## Band gaps for crystals that contain gallium

The table lists band gaps for 9 crystals that contain gallium, calculated with PBEsol+D3 in GPAW. Before these calculations, each structure was relaxed with PBE. The mean atomic mass is derived from the formula alone.

```
crystal,structure,band gap (eV),mean atomic mass (u)
Al2Ga2P3N,Pm,1.0,38
AlGa5P6,P3m1,1.3,47
Lu2AlGaO6,Cm,2.9,54
GaAlAs2,P3m1,0.6,62
AlGa3BAs5,R3m,0.0,62
Al3Ga3Sb3As2P,P31m,0.1,70
GaIn2As3,P3m1,0.0,87
GaCuBTe4,I-4,0.0,93
GaIn2Sb3,P3m1,0.0,111
```

As band gap rises, mean atomic mass mostly falls. Against this tendency, the band gap of Lu2AlGaO6 exceeds that of Al2Ga2P3N (2.9 eV against 1.0 eV), while its mean atomic mass is higher: 54 u against 38 u. For the 6 crystals that contain aluminium, the mean band gap comes to 1.0 eV. The remaining crystals give 0.0 eV.